# Table of transverse speed of sound, elastic constant C12 and Grüneisen parameter: crystals of space group I-4m2

The table below lists the transverse speed of sound, elastic constant C12 and Grüneisen parameter of 14 crystals of space group I-4m2, all calculated with PET-OMAD-S in UPET 0.3.1.

\begin{tabular}{lrrr}
\hline
crystal & transverse speed of sound (km/s) & C12 (GPa) & Grüneisen parameter at 300 K \\
\hline
MgCd2Te3 & 1.52 & 23 & 0.6 \\
ZnCd2Te3 & 1.70 & 23 & 0.5 \\
MgZn2Te3 & 1.89 & 21 & 0.9 \\
GaIn2SbAs2 & 2.02 & 24 & 0.6 \\
GaIn2Sb2P & 2.13 & 22 & 0.7 \\
Ga3Sb2As & 2.34 & 21 & 0.7 \\
Al2GaSb2As & 2.55 & 22 & 0.6 \\
Zn2BeSe3 & 2.56 & 28 & 0.8 \\
AlGa2SbP2 & 2.89 & 31 & 0.4 \\
HfNiRuSi2 & 3.04 & 161 & 2.0 \\
Ga3AsP2 & 3.05 & 27 & 0.7 \\
HfPdRuSi2 & 3.08 & 156 & 2.1 \\
GaB2SbAs2 & 3.26 & 33 & 0.8 \\
B3AsN2 & 6.73 & 106 & 1.0 \\
\hline
\end{tabular}

The transverse speeds of sound range from 1.52 km/s for MgCd2Te3 to 6.73 km/s for B3AsN2. A higher transverse speed of sound usually goes with a higher elastic constant C12 in this table. The trend does not hold for Ga3Sb2As and MgCd2Te3. Although the transverse speed of sound of Ga3Sb2As is higher (2.34 km/s compared with 1.52 km/s), its elastic constant C12 of 21 GPa is lower than the 23 GPa of MgCd2Te3. Another exception concerns Al2GaSb2As and GaIn2SbAs2. Although the transverse speed of sound of Al2GaSb2As (2.55 km/s) is higher than that of GaIn2SbAs2 (2.02 km/s), the elastic constant C12 of Al2GaSb2As (22 GPa) is lower than that of GaIn2SbAs2 (24 GPa). For the 3 entries that contain tellurium, the transverse speed of sound averages 1.70 km/s. The corresponding mean for the other entries is 3.06 km/s.